## Calculated densities of states near the Fermi level of crystals that contain cadmium

This table gives calculated values of the densities of states near the Fermi level for 10 crystals that contain cadmium. The calculations used WC as implemented in Elk 10.4.9. Structural relaxation was done beforehand with r2SCAN, a different method from that of the calculations themselves. Unlike the other columns, the mean atomic mass is not calculated but taken from the formula of each crystal.

| crystal | DOS within 0.2 eV of the Fermi level (states/eV per atom) | mean atomic mass (u) |
|---|---|---|
| CdPt3 (Cu3Au type) | 1.0 | 174.4 |
| LaCd (CsCl type) | 1.4 | 125.7 |
| CdPd (CsCl type) | 0.4 | 109.4 |
| Cd2Ge (antifluorite) | 0.3 | 99.1 |
| CdSe (rock salt) | 0.3 | 95.7 |
| Li2CdPb (P-6m2) | 0.5 | 83.4 |
| Cd3HgO4 (Pm-3m) | 0.1 | 75.2 |
| Li2CdSn (P-6m2) | 0.5 | 61.2 |
| SrCd3O4 (Pm-3m) | 0.1 | 61.1 |
| CaCd3O4 (Pm-3m) | 0.1 | 55.2 |

There is a tendency for a higher density of states near the Fermi level to go with a higher mean atomic mass. The trend does not hold everywhere. Compared with Cd2Ge, Li2CdSn has a higher density of states near the Fermi level (0.5 states/eV per atom against 0.3 states/eV per atom), but its mean atomic mass is lower (61.2 u against 99.1 u). A mean density of states near the Fermi level of 0.1 states/eV per atom is found for the 3 crystals that contain oxygen, against 0.6 states/eV per atom for all other entries.